The density of states near the Fermi level and mean nearest-neighbour distance of 8 crystals that contain molybdenum were calculated with HISS+SOC in the unnamed code and are listed below.

| crystal | structure | DOS within 0.2 eV of the Fermi level (states/eV per atom) | mean nearest-neighbour distance (Å) |
|---|---|---|---|
| RhIrMo6 | Pm-3 | 0.67 | 2.5196 |
| VMo7 | P4/mmm | 0.48 | 2.6889 |
| W3MoN4 | P-6m2 | 0.38 | 2.1582 |
| HfTi2MoSi4 | Pm | 0.34 | 2.4675 |
| Ti3MoN4 | P-6m2 | 0.27 | 2.1154 |
| Ta3MoN4 | P-6m2 | 0.27 | 2.1935 |
| TaMoN | P4/nmm | 0.20 | 2.1814 |
| V3MoN4 | P-6m2 | 0.17 | 2.0543 |

- The density of states near the Fermi level tends to be higher where the mean nearest-neighbour distance is larger.
- This does not hold for Ta3MoN4 and W3MoN4. The mean nearest-neighbour distance of Ta3MoN4, 2.1935 Å, exceeds the 2.1582 Å of W3MoN4, but the density of states near the Fermi level of Ta3MoN4 is lower: 0.27 states/eV per atom against 0.38 states/eV per atom.
- Average density of states near the Fermi level of the 5 crystals that contain nitrogen: 0.26 states/eV per atom. Of the others: 0.50 states/eV per atom.
- Of all entries, RhIrMo6 has the highest density of states near the Fermi level and V3MoN4 the lowest: 0.67 states/eV per atom and 0.17 states/eV per atom.